The table lists the distance to the site's neighbours and change in volume per atom of 11 silver-doped crystals that contain palladium, calculated with EAM in LAMMPS 22 Jul 2025.

| crystal | crystal structure | defect | mean distance to neighbours (Å) | change in volume (%) |
|---|---|---|---|---|
| FePd3 | Cu3Au type | Ag-doped, cell of 32 atoms | 2.731 | 0.463 |
| TaPd3 | I4/mmm | Ag-doped, cell of 36 atoms | 2.841 | 0.311 |
| MgAuPd6 | P4/mmm | Ag-doped, cell of 32 atoms | 2.794 | 0.329 |
| Ni5Pd | C2/m | Ag-doped, cell of 36 atoms | 2.627 | 1.765 |
| Fe6PdPt | P4/mmm | Ag-doped, cell of 32 atoms | 2.648 | 1.689 |
| Pd | fcc | Ag-doped, cell of 27 atoms | 2.769 | 0.449 |
| Ti2PdPt9 | P4/mmm | Ag-doped, cell of 24 atoms | 2.807 | 0.201 |
| Cu3Pd | Cu3Au type | Ag-doped, cell of 32 atoms | 2.651 | 0.872 |
| Cu5Au2Pd | P4/mmm | Ag-doped, cell of 32 atoms | 2.719 | 0.233 |
| AuPd | R-3m | Ag-doped, −0.5% biaxial strain in the (0001) plane, cell of 32 atoms | 2.826 | −0.073 |
| MgPd2Pt5 | I4/mmm | Ag-doped, cell of 32 atoms | 2.769 | 0.155 |

The change in volume per atom ranges from −0.073 % for Ag-doped AuPd to 1.765 % for Ag-doped Ni5Pd. The change in volume per atom tends to be smaller where the distance to the site's neighbours is larger. One exception: Ag-doped TaPd3 has a larger distance to the site's neighbours than Ag-doped MgPd2Pt5 (2.841 Å against 2.769 Å), while its change in volume per atom is larger (0.311 % against 0.155 %). Ag-doped Pd and Ag-doped Cu5Au2Pd also deviate. The distance to the site's neighbours of Ag-doped Pd is larger (2.769 Å against 2.719 Å), but its change in volume per atom, 0.449 %, is larger than the 0.233 % of Ag-doped Cu5Au2Pd. Averaged over the 3 crystals that contain gold, the change in volume per atom is 0.163 %. The remaining crystals average 0.738 %. For Ag-doped Fe6PdPt and Ag-doped Cu3Pd, the distance to the site's neighbours is close (2.648 Å, 2.651 Å), while the change in volume per atom is not (1.689 %, 0.872 %).